**Computed volume per atom and density across crystals that contain ruthenium**

Calculated volume per atom and density for 12 crystals that contain ruthenium (PBE, Quantum ESPRESSO).

```
crystal     structure  volume per atom (Å³)  density (g/cm³)
RbRuMoAs2       I-4m2                  23.5              6.1
AgRu             R-3m                  15.7             11.0
Ba2RuO4        I4/mmm                  15.6              6.7
AlAgRhRu        F-43m                  14.8              9.5
Al3RuW           I4mm                  14.6              8.3
RhRu        CsCl type                  14.4             11.7
RhRu3            Cmcm                  13.8             12.2
CoNi2RuSi8         Cm                  13.6              5.1
Al4CoRhRu2     P4/mmm                  13.1              7.5
KRu4O8           I4/m                  12.0              6.1
CoNi2Ru          Cmmm                  11.8              9.8
NbRu3O8          Cmmm                  11.0              6.6
```

The volume per atom does not follow the density in any obvious way across these crystals. Mean atomic mass in u divided by volume per atom in Å³, times 1.6605, gives density in g/cm³. Of all entries, RbRuMoAs2 shows the largest volume per atom (23.5 Å³) and NbRu3O8 the smallest (11.0 Å³).

PBE usually gives volumes slightly larger than measured, and so densities slightly too low.